## Computed band gap, mean nearest-neighbour distance and density of crystals of space group P-43m

Below are band gap, mean nearest-neighbour distance and density for 9 crystals of space group P-43m. Every value comes from AM05 calculations done in VASP.

```
crystal      band gap (eV)  mean nearest-neighbour distance (Å)  density (g/cm³)
Be4Te3O                0.0                                 2.03             5.19
In7Au4Pd               0.0                                 2.79            10.47
CrReO4                 0.0                                 1.82             6.09
GaSb3N4                0.0                                 2.10             6.22
Ga3AlAs4               0.8                                 2.46             4.87
Ti4PdPt3Ge4            0.9                                 2.55             9.47
Hf4PdPt3Ge4            0.9                                 2.63            12.52
Zr4PdPt3Ge4            1.0                                 2.64             9.78
GaAl3As4               1.1                                 2.46             4.07
```

Crystals with a larger mean nearest-neighbour distance tend to have a higher density as well, though not in every case. Not every pair follows the tendency. The mean nearest-neighbour distance of GaAl3As4 is larger than that of CrReO4 (2.46 Å versus 1.82 Å), while its density of 4.07 g/cm³ is lower than the 6.09 g/cm³ of CrReO4. For Ti4PdPt3Ge4 2.55 Å, Zr4PdPt3Ge4 2.64 Å, Hf4PdPt3Ge4 2.63 Å, where only one element changes down a group, the mean nearest-neighbour distance goes up at some steps and down at others. At the top of the range sits In7Au4Pd, with a mean nearest-neighbour distance of 2.79 Å. CrReO4 is at the bottom with 1.82 Å.